# Computed maximum atomic spin moment, change in volume per atom and distance to the site's neighbours for point defects in crystals that contain indium

For 9 point defects in crystals that contain indium, the maximum atomic spin moment, change in volume per atom and distance to the site's neighbours were calculated with PBEsol using the unnamed code. The results are tabulated below.

| crystal | crystal structure | defect | max. spin moment of an atom (μB) | change in volume (%) | mean distance to neighbours (Å) |
|---|---|---|---|---|---|
| GaInO3 | C2/m | 25% Zn | 0.2 | 1.15 | 1.9311 |
| Ga3InCu4O8 | P2/m | 12.5% Pd | 0.3 | 0.51 | 1.9774 |
| Ba3In2SeO5 | P4/mmm | P-doped, cell of 44 atoms | 0.7 | 0.14 | 3.8233 |
| AlInFe2Co4 | R-3m | 12.5% Cr | 2.7 | 0.04 | 2.6614 |
| In | I4/mmm | 3.12% Gd | 7.1 | -0.34 | 3.3005 |
| In2O3 | R-3c | Li-doped, cell of 30 atoms | 0.3 | -0.75 | 2.2096 |
| Cr4InCuSe8 | F-43m | As-doped, cell of 28 atoms | 2.9 | -0.91 | 2.4236 |
| InP | rock salt | 12.5% Fe | 1.3 | -2.96 | 2.3113 |
| In2Ge2O7 | C2/m | B-doped, cell of 33 atoms | 0.4 | -4.10 | 1.4900 |

The largest distance to the site's neighbours in the table belonged to P-doped Ba3In2SeO5 (3.8233 Å), the smallest to B-doped In2Ge2O7 (1.4900 Å). The maximum atomic spin moment mostly rose with the distance to the site's neighbours across the table. P-doped Ba3In2SeO5 (distance to the site's neighbours 3.8233 Å, maximum atomic spin moment 0.7 μB) and As-doped Cr4InCuSe8 (distance to the site's neighbours 2.4236 Å, maximum atomic spin moment 2.9 μB) did not fit: the crystal with the larger distance to the site's neighbours had the smaller maximum atomic spin moment.